# Films with (0001) faces: surface energy, band gap, electron affinity and ionisation energy

Below are the calculated surface energy, band gap, electron affinity and ionisation energy of 14 films with (0001) faces. The calculations used PBEsol as implemented in VASP.

```
crystal        crystal structure    film  surface energy (J/m²)  band gap (eV)  electron affinity (eV)  ionisation energy (eV)
LuF3(0001)                 P-3c1   3.4 Å                    0.5          6.057                    2.53                   8.582
SiO2(0001)                P3_121  16.4 Å                    2.4          3.786                    4.60                   8.390
GeO2(0001)                P3_221   7.6 Å                    0.9          2.774                    5.46                   8.235
GdCl3(0001)               P6_3/m   6.1 Å                    0.4          1.635                    5.32                   6.958
Sc2O3(0001)                P-3m1  22.2 Å                    0.6          3.568                    3.32                   6.884
Al2O3(0001)               P3_121   5.5 Å                    1.5          3.475                    3.40                   6.875
LiNbO3(0001)                 R-3   9.5 Å                    0.3          4.036                    2.75                   6.789
In2S3(0001)                 R-3c  11.7 Å                    0.2          0.830                    5.92                   6.752
Y2O3(0001)                 P-3m1  11.8 Å                    0.9          4.183                    2.21                   6.398
Ga2Se3(0001)              P6_122   6.4 Å                    0.0          1.720                    3.99                   5.705
Cu3AuO2(0001)               R-3m   5.8 Å                    0.5          0.427                    5.16                   5.592
AlInTe3(0001)                R-3   6.5 Å                    0.2          0.340                    4.74                   5.081
Sr3GaN3(0001)             P6_3/m   5.4 Å                    0.6          0.828                    2.55                   3.379
Na3P(0001)              P6_3/mmc   4.4 Å                    0.4          0.476                    2.12                   2.593
```

There is a general tendency for a higher ionisation energy to go with a larger band gap. A departure from this pattern is seen for GeO2(0001) and Y2O3(0001). Their ionisation energies are 8.235 eV and 6.398 eV, so GeO2(0001) has the higher ionisation energy, but the band gaps are 2.774 eV and 4.183 eV, so the band gap of GeO2(0001) is smaller. For LiNbO3(0001) and In2S3(0001), the ionisation energy is nearly equal (6.789 eV against 6.752 eV), whereas the band gap differs markedly (4.036 eV against 0.830 eV).